For 6 crystals that contain silicon, we report the transverse speed of sound and volume per atom as obtained from calculations with MACE-MPA-0, run in MACE 0.3.16.

| crystal | transverse speed of sound (km/s) | volume per atom (Å³) |
|---|---|---|
| Ti2Co3Si3Ge (Amm2) | 2.5 | 13.13 |
| NiPtSi (P-62m) | 1.9 | 13.29 |
| CoIrSiGe (Pmn2_1) | 2.7 | 14.00 |
| Ti2Mo2Si5Ge3 (Amm2) | 4.4 | 14.24 |
| SiSnN2O (Cc) | 3.3 | 15.39 |
| Cu4SiSnTe6 (Cm) | 1.8 | 28.12 |

The volume per atom is largest for Cu4SiSnTe6, with 28.12 Å³, and smallest for Ti2Co3Si3Ge, with 13.13 Å³. In this table, the volume per atom and the transverse speed of sound show no clear relation to each other.